Below are the mean nearest-neighbour distance, minimum direct gap and ionisation energy of 10 films with (11-20) faces that contain tellurium. None of these numbers are measured. They come from r2SCAN calculations done in the unnamed code.

| crystal | crystal structure | film | mean nearest-neighbour distance (Å) | minimum direct gap (eV) | ionisation energy (eV) |
|---|---|---|---|---|---|
| GeSn4Te4Se(11-20) | R3m | 4.3 Å | 2.84 | 1.14 | 4.9 |
| HgZnTe2(11-20) | R3m | 4.4 Å | 2.63 | 2.01 | 5.4 |
| Hg3TeS2(11-20) | P3m1 | 6.6 Å | 2.56 | 1.05 | 5.5 |
| ZnHgTeSe(11-20) | P3m1 | 6.4 Å | 2.54 | 1.82 | 5.6 |
| CdTe(11-20) | wurtzite | 11.5 Å | 2.80 | 1.93 | 5.6 |
| Hg5Te2S3(11-20) | R3m | 6.6 Å | 2.56 | 1.29 | 5.6 |
| MgHgTe2(11-20) | R3m | 4.6 Å | 2.74 | 2.29 | 5.7 |
| Zn2Cd3Te3S2(11-20) | R3m | 4.3 Å | 2.50 | 2.62 | 5.9 |
| Cd5TeSeS3(11-20) | R3m | 6.4 Å | 2.54 | 1.95 | 5.9 |
| Zn2BeTeSe2(11-20) | P3m1 | 6.0 Å | 2.32 | 2.47 | 5.9 |

Of all the entries, GeSn4Te4Se(11-20) comes out with the largest mean nearest-neighbour distance (2.84 Å) and Zn2BeTeSe2(11-20) with the smallest (2.32 Å). The ionisation energy and the mean nearest-neighbour distance broadly run in opposite directions here. A higher ionisation energy usually means a smaller mean nearest-neighbour distance, though not in every case. MgHgTe2(11-20) goes against this. Its ionisation energy is higher than that of Hg3TeS2(11-20) (5.7 eV against 5.5 eV), yet its mean nearest-neighbour distance is larger (2.74 Å against 2.56 Å).